## Films with (110) faces: calculated work function and net spin moment per atom

For 6 films with (110) faces, the work function and net spin moment per atom were calculated with PBE, using SIESTA 5.4.2. The results are given in the following table. The atomic positions and cell shapes were taken from an earlier relaxation with LDA.

<table>
<tr><th>crystal</th><th>crystal structure</th><th>film</th><th>work function (eV)</th><th>net moment per atom (μB)</th></tr>
<tr><td>MnIr(110)</td><td>P4/mmm</td><td>3.7 Å</td><td>4.664</td><td>1.71</td></tr>
<tr><td>FeCoNiPt(110)</td><td>P4mm</td><td>7.3 Å</td><td>4.649</td><td>1.45</td></tr>
<tr><td>MnCo2Si(110)</td><td>Heusler</td><td>3.9 Å</td><td>4.485</td><td>1.10</td></tr>
<tr><td>Fe2CoNi(110)</td><td>P4/mmm</td><td>3.4 Å</td><td>4.324</td><td>2.01</td></tr>
<tr><td>Fe3NiB2(110)</td><td>Fmm2</td><td>7.0 Å</td><td>4.288</td><td>1.06</td></tr>
<tr><td>Fe2Hg3Pd5(110)</td><td>–</td><td>11 Å, Fe at the surface</td><td>4.250</td><td>0.73</td></tr>
</table>

On the whole, the work function increased with the net spin moment per atom, so that crystals with a larger net spin moment per atom mostly had a larger work function. A comparison of Fe2CoNi(110) and FeCoNiPt(110) gave a contrary result: Fe2CoNi(110) had a larger net spin moment per atom (2.01 μB, against 1.45 μB for FeCoNiPt(110)), but its work function was smaller (4.324 eV, against 4.649 eV). Among these crystals, Fe2Hg3Pd5(110) had the smallest work function (4.250 eV) and MnIr(110) the largest (4.664 eV).